### Computed gap between filled and empty levels and maximum atomic spin moment across point defects in crystals that contain oxygen

The table lists gap between filled and empty levels and maximum atomic spin moment for 7 point defects in crystals that contain oxygen, calculated with MS-PBEl in VASP. The crystal structures come from an earlier relaxation with r2SCAN.

| crystal | crystal structure | defect | gap between filled and empty levels (eV) | max. spin moment of an atom (μB) |
|---|---|---|---|---|
| BeO | P4_2/mnm | H-doped, cell of 64 atoms | 1.923 | 0.156 |
| Ca2VO3 | C2/m | Ca vacancy, cell of 47 atoms | 0.018 | 2.459 |
| BiFeO3 | R3c | Te-doped, cell of 40 atoms | 0.000 | 3.928 |
| KNbO3 | Amm2 | N-doped, cell of 40 atoms | 0.838 | 0.521 |
| MgVO2 | C2/m | Y-doped, cell of 32 atoms | 0.000 | 2.513 |
| SrMoO4 | I4_1/a | Ti-doped, cell of 24 atoms | 0.620 | 0.619 |
| Sn2O3 | – | Bi-doped, sheet, cell of 30 atoms | 0.173 | 0.196 |

At the top in maximum atomic spin moment stands Te-doped BiFeO3 with 3.928 μB, at the bottom H-doped BeO with 0.156 μB. Crystals with a larger maximum atomic spin moment tend to have a smaller gap between filled and empty levels. Exceptions exist, among them N-doped KNbO3 and Bi-doped Sn2O3. The maximum atomic spin moment of N-doped KNbO3 is larger (0.521 μB versus 0.196 μB), while its gap between filled and empty levels is larger (0.838 eV versus 0.173 eV).